## Comparison of density, mean nearest-neighbour distance and density of states near the Fermi level across crystals of space group P-3m1

Listed below are the density, mean nearest-neighbour distance and density of states near the Fermi level of 8 crystals of space group P-3m1. None of the values is taken from experiment: each was calculated with rev-vdW-DF2, with Quantum ESPRESSO used for the runs.

```
crystal    density (g/cm³)  mean nearest-neighbour distance (Å)  DOS within 0.2 eV of the Fermi level (states/eV per atom)
NbSeS                5.518                               2.5200                                                        0.9
Pt2Bi2Te5            9.691                               2.8744                                                        0.5
TiTaSe4              6.935                               2.5780                                                        0.5
Ti3Te2Se4            5.709                               2.6225                                                        0.4
WSn2S6               5.341                               2.5297                                                        0.2
Ga2Ge2Se5            5.685                               2.6456                                                        0.2
Ge2Bi2O5             7.695                               2.3414                                                        0.1
Ga2Pb2S5             6.023                               2.6504                                                        0.1
```

For the 4 crystals that contain selenium, the density of states near the Fermi level averages 0.5 states/eV per atom. The remaining crystals average 0.2 states/eV per atom. If the crystals are sorted by density of states near the Fermi level, the values of density show no recognisable trend.